My calculations with PBE in GPAW gave the work function and mean nearest-neighbour distance of the 9 films with (111) faces that contain indium shown in the table.

| crystal | crystal structure | film | work function (eV) | mean nearest-neighbour distance (Å) |
|---|---|---|---|---|
| Y2In3Pd3(111) | – | 11 Å, Pd at the surface | 3.3 | 2.86 |
| Y2In3Pb3(111) | – | 11 Å, Pb at the surface | 3.7 | 3.23 |
| Y2In3Tl3(111) | – | 11 Å, Tl at the surface | 3.8 | 3.23 |
| In(111) | fcc | 8.3 Å | 3.8 | 3.34 |
| YIn3(111) | – | 11 Å, In at the surface | 3.9 | 3.22 |
| Mg4In2Sn3(111) | – | 12 Å, In at the surface | 4.0 | 2.97 |
| In2Pt(111) | antifluorite | 7.5 Å | 4.1 | 2.79 |
| AlInCu6(111) | – | 8 Å, In at the surface | 4.4 | 2.59 |
| InMo6(111) | – | 13 Å, In at the surface | 4.4 | 2.67 |

In general I found that a larger work function goes together with a smaller mean nearest-neighbour distance, but not in every case. For Y2In3Tl3(111) and Y2In3Pd3(111), the relation is reversed. The work function of Y2In3Tl3(111) is larger (3.8 eV against 3.3 eV), but its mean nearest-neighbour distance is larger (3.23 Å against 2.86 Å). I found the largest mean nearest-neighbour distance for In(111), at 3.34 Å, while the smallest belongs to AlInCu6(111), at 2.59 Å.